## Computed maximum atomic spin moments of selected crystals of space group P4/mmm

The maximum atomic spin moments shown for the following 20 crystals of space group P4/mmm were obtained by calculation, with PBE as the method and GPAW 26.7.0 as the code. The structures used here come from an earlier relaxation with PBEsol. The mean atomic mass is not a result of the calculations. It follows directly from the formula.

<table>
<tr><th>crystal</th><th>max. spin moment of an atom (μB)</th><th>mean atomic mass (u)</th></tr>
<tr><td>Fe7Pd6Pt</td><td>2.89</td><td>87.47</td></tr>
<tr><td>HfCrCN</td><td>2.17</td><td>64.13</td></tr>
<tr><td>LaMnGa2</td><td>3.06</td><td>83.32</td></tr>
<tr><td>Mn6ZnGaC2</td><td>2.20</td><td>48.88</td></tr>
<tr><td>Mn6ZnInC2</td><td>1.86</td><td>53.39</td></tr>
<tr><td>Fe2CoNi5</td><td>2.77</td><td>58.01</td></tr>
<tr><td>GaFe2Co3</td><td>2.68</td><td>59.70</td></tr>
<tr><td>Ca2TiMnO6</td><td>2.56</td><td>27.90</td></tr>
<tr><td>VAl2Fe4W</td><td>0.25</td><td>64.02</td></tr>
<tr><td>MnNi</td><td>2.66</td><td>56.82</td></tr>
<tr><td>V2FeAu</td><td>1.20</td><td>88.67</td></tr>
<tr><td>Zn2CoAu</td><td>0.25</td><td>96.67</td></tr>
<tr><td>Ba2NbRuO6</td><td>0.79</td><td>56.46</td></tr>
<tr><td>FeNi</td><td>2.54</td><td>57.27</td></tr>
<tr><td>NiPd</td><td>0.77</td><td>82.56</td></tr>
<tr><td>Mn3Fe13</td><td>2.27</td><td>55.67</td></tr>
<tr><td>CdFeO2</td><td>3.53</td><td>50.06</td></tr>
<tr><td>Fe2Co5Ni</td><td>2.37</td><td>58.13</td></tr>
<tr><td>Ba2TiRuO6</td><td>0.35</td><td>51.96</td></tr>
<tr><td>Mn6ZnAlC2</td><td>2.22</td><td>44.60</td></tr>
</table>

In the series Mn6ZnAlC2 2.22 μB, Mn6ZnGaC2 2.20 μB, Mn6ZnInC2 1.86 μB, only one element changes, moving down its group, and the maximum atomic spin moment falls at each step. In this table, the mean atomic mass and the maximum atomic spin moment show no clear relation to each other. A similar mean atomic mass does not mean a similar maximum atomic spin moment. For Fe7Pd6Pt and V2FeAu, the mean atomic mass is 87.47 u and 88.67 u, while the maximum atomic spin moment is 2.89 μB and 1.20 μB.